The 11 point defects in crystals that contain vanadium in this table are compared by maximum atomic spin moment and maximum gap near the Fermi level. The calculations used PBEsol and were run in the unnamed code.

| crystal | crystal structure | defect | max. spin moment of an atom (μB) | max. gap near the Fermi level (eV) |
|---|---|---|---|---|
| ZrVF6 | Fm-3m | Ti-doped, cell of 32 atoms | 2.07 | 0.3 |
| Ca2VO3 | C2/m | O vacancy (next to 3 Ca and 3 V), cell of 47 atoms | 2.06 | 0.6 |
| Hf2TiVO8 | Pm | O vacancy (site 1 of 8), cell of 23 atoms | 0.72 | 2.6 |
| HfVO4 | P2_1 | Li interstitial, cell of 25 atoms | 1.00 | 1.5 |
| BiVO4 | I4_1/a | far pair of Cl dopants, cell of 24 atoms | 0.62 | 1.8 |
| Rb4VGaF12 | P-3m1 | Rb interstitial, cell of 37 atoms | 0.57 | 1.2 |
| V2CuO6 | P-1 | O vacancy (site 3 of 3), cell of 35 atoms | 0.37 | 0.6 |
| NbVO5 | Cc | N-doped, cell of 28 atoms | 0.50 | 1.0 |
| V2O5 | Pmmn | P-doped, cell of 28 atoms | 0.88 | 1.2 |
| MgV2O6 | Amm2 | P-doped, cell of 36 atoms | 0.29 | 0.8 |
| ScVO4 | I4_1/a | Mn-doped, cell of 24 atoms | 1.45 | 1.0 |

Of the crystals listed, the O vacancy in Hf2TiVO8 has the largest maximum gap near the Fermi level, 2.6 eV, and Ti-doped ZrVF6 has the smallest, 0.3 eV. The table shows no clear relation between maximum atomic spin moment and maximum gap near the Fermi level.